Table of elastic constant C12, shear modulus and Poisson's ratio for crystals of three elements

For 8 crystals of three elements we calculated the elastic constant C12, shear modulus and Poisson's ratio with SevenNet-0+D3(BJ) in SevenNet, and the results are gathered in the table below.

| crystal | C12 (GPa) | shear modulus (GPa) | Poisson's ratio |
|---|---|---|---|
| MgCdS2 (R3m) | 46 | 18 | 0.36 |
| Al3SbAs2 (P3m1) | 48 | 22 | 0.34 |
| ScNbAs2 (P-6m2) | 96 | 32 | 0.37 |
| ScIn3O6 (P-3m1) | 166 | 48 | 0.36 |
| LiNbO3 (R3c) | 66 | 50 | 0.29 |
| Ti5SiN8 (F-43m) | 194 | 88 | 0.34 |
| YAlO3 (cubic perovskite) | 122 | 115 | 0.26 |
| Si5SnN8 (F-43m) | 259 | 145 | 0.30 |

Crystals with a higher shear modulus mostly have a higher elastic constant C12 as well, although the trend is not strict. One exception to this is LiNbO3, which has a higher shear modulus than ScNbAs2 (50 GPa against 32 GPa), yet its elastic constant C12 of 66 GPa is lower than the 96 GPa of ScNbAs2. Looking at the elastic constant C12, the values span from 46 GPa for MgCdS2 to 259 GPa for Si5SnN8.